The table lists the density of states near the Fermi level and work function of 10 films with (110) faces. All values were calculated with PBE in CP2K. The input structures had been relaxed with PBEsol first.

| crystal | crystal structure | film | DOS within 0.2 eV of the Fermi level (states/eV per atom) | work function (eV) |
|---|---|---|---|---|
| Ti(110) | fcc | 8.6 Å | 1.44 | 3.1 |
| ScRu(110) | CsCl type | 9.0 Å | 0.96 | 4.1 |
| TaAlCuIr(110) | – | 8 Å, Ta at the surface | 0.62 | 4.4 |
| WMoN(110) | Imma | 7.4 Å | 0.59 | 4.3 |
| TiSiGe(110) | F222 | 6.3 Å | 0.50 | 4.7 |
| AlNi(110) | CsCl type | 10.1 Å | 0.50 | 4.7 |
| TiAlNiRu(110) | P4mm | 8.6 Å | 0.48 | 4.6 |
| TiCrN2(110) | P4/mmm | 4.2 Å | 0.40 | 3.2 |
| GaPt(110) | P2_13 | 10.4 Å | 0.37 | 4.7 |
| NiPtSiGe(110) | P4mm | 4.7 Å | 0.25 | 4.9 |

The work function spans from 3.1 eV for Ti(110) to 4.9 eV for NiPtSiGe(110). In most cases, where the work function is larger, the density of states near the Fermi level is lower. Not all pairs follow the trend. TaAlCuIr(110) has a larger work function than TiCrN2(110) (4.4 eV vs. 3.2 eV). Its density of states near the Fermi level is higher, though: 0.62 states/eV per atom vs. 0.40 states/eV per atom. Group 1: the 3 crystals that contain nickel, mean work function 4.7 eV. Group 2: all others, mean work function 4.1 eV.